Effective hole mass and mean nearest-neighbour distance of sheets that contain indium

Consider the 11 sheets that contain indium in the table below, whose effective hole mass and mean nearest-neighbour distance have been obtained from PBEsol calculations run in GPAW 26.7.0.

| crystal | hole mass (mₑ) | mean nearest-neighbour distance (Å) |
|---|---|---|
| In4SeS3 | 3.93 | 2.5305 |
| Ga7InSe8 | 3.24 | 2.4696 |
| Al2GaIn3Se6 | 2.85 | 2.5418 |
| InBr3 | 0.93 | 2.6853 |
| InI3 | 0.58 | 2.9129 |
| In2Si2TeS5 | 0.49 | 2.2805 |
| GaIn2Sb3Se9 | 0.37 | 2.6938 |
| Ga5InTe6 | 0.35 | 2.5763 |
| InSbTeSe2 | 0.33 | 2.7994 |
| InI | 0.24 | 3.1650 |
| In2SbI | 0.16 | 2.9528 |

Of all the crystals in the table, In4SeS3 has the largest effective hole mass, 3.93 mₑ, and In2SbI the smallest, 0.16 mₑ. As a rule, though not without exceptions, a larger mean nearest-neighbour distance goes together with a smaller effective hole mass in this table. A case that runs against it is Al2GaIn3Se6, whose mean nearest-neighbour distance of 2.5418 Å exceeds the 2.2805 Å of In2Si2TeS5, while its effective hole mass of 2.85 mₑ is larger than the value for In2Si2TeS5, 0.49 mₑ. For the 5 crystals that contain selenium, the effective hole mass averages 2.14 mₑ, whereas the remaining crystals have a mean of 0.46 mₑ.